### Results for point defects in crystals that contain carbon: distance to the site's neighbours and change in volume per atom

For 12 point defects in crystals that contain carbon, the table shows distance to the site's neighbours and change in volume per atom. These are results of PBE calculations run in GPAW.

| crystal | crystal structure | defect | mean distance to neighbours (Å) | change in volume (%) |
|---|---|---|---|---|
| Ga2CS | P3m1 | 25% Cd, +2% biaxial strain in the (0001) plane | 2.19 | 3.889 |
| Hf2CN | P4/mmm | Cl-doped, cell of 32 atoms | 2.53 | 3.017 |
| Si4GeC3 | P-43m | 25% Al | 2.15 | 1.957 |
| TiSiC2 | P3m1 | 6.25% B | 2.04 | 1.210 |
| Si2GeC | P3m1 | 12.5% B | 2.06 | 1.034 |
| GeSiC2 | R3m | Al-doped, cell of 28 atoms | 2.04 | 0.865 |
| NbC | I4/mmm | Ta-doped, +0.75% biaxial strain in the (001) plane, cell of 32 atoms | 2.24 | 0.011 |
| Ta5VC6 | P-3m1 | 6.67% W | 2.22 | −0.409 |
| HfC | I4/mmm | 25% N, +1% biaxial strain in the (001) plane | 2.32 | −0.732 |
| Sc3V3Tl2C2 | P-4m2 | 25% Au | 3.05 | −1.229 |
| Ti2InC | P6_3/mmc | 25% Ag | 3.05 | −1.378 |
| GeC | P6_3mc | B-doped, cell of 36 atoms | 1.76 | −2.675 |

The change in volume per atom and the distance to the site's neighbours appear unrelated across this table. Mean distance to the site's neighbours: 2.00 Å for the 4 crystals that contain germanium, 2.46 Å for the rest.